In this exercise we look at 10 crystals of space group Cm. For each one, the effective hole mass, mean nearest-neighbour distance and effective electron mass were calculated with r2SCAN, using VASP 6.6.1.

| crystal | hole mass (mₑ) | mean nearest-neighbour distance (Å) | electron mass (mₑ) |
|---|---|---|---|
| Al5Ga3Sb8 | 0.14 | 2.67 | 0.081 |
| Zn2CdHgTe4 | 0.17 | 2.70 | 0.073 |
| ZnCd4HgTe3Se3 | 0.19 | 2.66 | 0.069 |
| Zn3HgTe3Se | 0.22 | 2.59 | 0.084 |
| Al3Ga3SbAs3P2 | 0.26 | 2.42 | 0.209 |
| Cd6Te3SeS2 | 0.28 | 2.65 | 0.107 |
| Al2In2BP5 | 0.29 | 2.25 | 0.448 |
| Zn5CdO6 | 0.50 | 1.99 | 0.159 |
| ScAl2Ga3N6 | 1.52 | 1.93 | 0.265 |
| ScAl2InS6 | 2.12 | 2.36 | 0.459 |

The largest mean nearest-neighbour distance in the table belongs to Zn2CdHgTe4 (2.70 Å). The smallest belongs to ScAl2Ga3N6 (1.93 Å). As a rule, a larger mean nearest-neighbour distance tends to come with a smaller effective hole mass in this table, though not in every case. A departure from this is found for ScAl2InS6 and Zn5CdO6. Although the mean nearest-neighbour distance of ScAl2InS6 is larger (2.36 Å versus 1.99 Å), its effective hole mass is larger (2.12 mₑ versus 0.50 mₑ).